# Crystals that contain silicon: Debye temperature and band gap

This table presents the Debye temperature and band gap of 6 crystals that contain silicon. The values were computed with PW91 using VASP 6.6.1.

| crystal | structure | elastic Debye temperature (K) | band gap (eV) |
|---|---|---|---|
| SiC | rock salt | 1121 | 0.00 |
| SiC | NiAs type | 1017 | 0.00 |
| CrSi2 | P6_222 | 793 | 0.35 |
| Ni3Si | Cu3Au type | 539 | 0.00 |
| SiGe5 | P-3m1 | 360 | 0.00 |
| SiGe | NiAs type | 303 | 0.00 |

At the upper end of the range of Debye temperatures stands SiC (rock salt) with 1121 K, and at the lower end SiGe with 303 K. The band gap and the Debye temperature show no evident connection across these crystals. The band gaps from PW91 generally fall short of those found by measurement.